For 11 films with (110) faces, the work function, surface energy, density of states near the Fermi level and net spin moment per atom were calculated with PBEsol using GPAW 26.7.0. The results are collected in the following table.

| crystal | crystal structure | film | work function (eV) | surface energy (J/m²) | DOS within 0.2 eV of the Fermi level (states/eV per atom) | net moment per atom (μB) |
|---|---|---|---|---|---|---|
| Mn2RuSi(110) | F-43m | 4.0 Å | 4.8 | 2.84 | 1.17 | 1.484 |
| Ni(110) | fcc | 4.9 Å | 4.6 | 2.77 | 2.08 | 0.682 |
| VAlFeCo(110) | F-43m | 6.0 Å | 4.8 | 2.63 | 0.84 | 0.051 |
| AlFe3Co2(110) | P4/mmm | 7.9 Å | 4.9 | 2.42 | 0.94 | 1.755 |
| TiFe2Sn(110) | Heusler | 6.3 Å | 4.5 | 2.23 | 1.05 | 0.496 |
| CoMoSi(110) | half-Heusler | 9.7 Å | 4.8 | 2.12 | 0.76 | 0.000 |
| LiTiFePt(110) | F-43m | 8.3 Å | 3.7 | 1.77 | 0.91 | 0.314 |
| MnAl2Cu(110) | P4/mmm | 5.9 Å | 4.7 | 1.73 | 0.58 | 0.675 |
| CoNiSi2(110) | Pmm2 | 8.6 Å | 5.0 | 1.48 | 0.55 | 0.000 |
| MnPtAs(110) | half-Heusler | 10.5 Å | 4.7 | 1.29 | 0.39 | 1.334 |
| MnAu2(110) | I4/mmm | 9.4 Å | 4.8 | 1.23 | 0.49 | 1.376 |

In this table, the net spin moment per atom shows no clear dependence on the density of states near the Fermi level. Among the crystals in the table, 4 contain manganese. Their mean net spin moment per atom is 1.217 μB, while that of the rest is 0.471 μB.